For 9 crystals of space group P2/m that contain germanium, the table reports lattice parameter b and maximum zone-centre phonon frequency without LO shift. All entries come from SevenNet-0 calculations run in SevenNet.

```
crystal	b (Å)	max. phonon at Γ, no LO shift (cm⁻¹)
Hf2SiGeO8	3.03	851
WGe2SnO8	3.07	758
Hf2GeSnO8	3.16	757
ZrGe2SnO8	3.08	756
Li2CoGeO4	2.93	549
Si5Ge	3.89	404
Si3Ge	3.91	396
BaLuAl4Ge4	4.31	280
CaLuAl4Ge4	4.25	274
```

Maximum zone-centre phonon frequency without LO shift and lattice parameter b tend to move in opposite directions here: where the maximum zone-centre phonon frequency without LO shift is higher, the lattice parameter b is usually smaller. WGe2SnO8 and Li2CoGeO4 run against this tendency: WGe2SnO8 has the higher maximum zone-centre phonon frequency without LO shift of the two (758 cm⁻¹ against 549 cm⁻¹), yet its lattice parameter b is larger (3.07 Å against 2.93 Å). Mean lattice parameter b: 3.05 Å for the 5 crystals that contain oxygen, 4.09 Å for the others.